## Point defects in crystals that contain chlorine and their calculated change in volume per atom, gap between filled and empty levels and maximum atomic spin moment

Calculations with VASP at the rev-vdW-DF2 level supply the change in volume per atom, gap between filled and empty levels and maximum atomic spin moment of the 15 point defects in crystals that contain chlorine assembled in the table.

```
crystal    crystal structure                                            defect  change in volume (%)  gap between filled and empty levels (eV)  max. spin moment of an atom (μB)
CrInCl2O2               Pmm2                        Zn-doped, cell of 24 atoms                   0.6                                     0.000                              2.63
Bi2BrClO2               P4mm                        Pb-doped, cell of 24 atoms                   0.6                                     0.000                              0.17
ReNCl4                    I4                         S-doped, cell of 24 atoms                   5.3                                     0.000                              0.31
NiCl2                   R-3m  4.17% Se, −2% biaxial strain in the (0001) plane                   0.0                                     0.000                              1.41
NbCl3O               P-42_1m                                           12.5% N                  -0.1                                     0.000                              0.43
CrCl3                    R-3                        Cd-doped, cell of 32 atoms                   2.6                                     0.000                              2.82
CrAlCl2O2               Pmm2                        Mn-doped, cell of 24 atoms                   0.4                                     0.024                              3.75
CdCl2                   R-3m                        Ga-doped, cell of 36 atoms                  -0.2                                     0.218                              0.39
Ag2ReCl6                 R-3                                          12.5% Cd                   0.0                                     0.000                              2.10
PbHClO                  Pnma                        Sb-doped, cell of 32 atoms                   0.4                                     0.523                              0.33
SbI3Cl8                  P-1                                          16.7% Se                   0.7                                     0.036                              0.17
SnCl2                   Pnma                                            25% Al                  -0.5                                     0.657                              0.24
MgZnCl4                P-4m2                                          6.25% Se                   1.3                                     0.646                              0.52
BeCl2                   Ibam                                            25% Te                  14.7                                     0.601                              0.46
AlClO                   Pmmn                         N-doped, cell of 24 atoms                   0.7                                     0.692                              0.45
```

Within this table, the change in volume per atom and the maximum atomic spin moment show no clear relation to each other. At one end of the range of changes in volume per atom stands BeCl2 with 25% Te with 14.7 %, at the other SnCl2 with 25% Al with -0.5 %.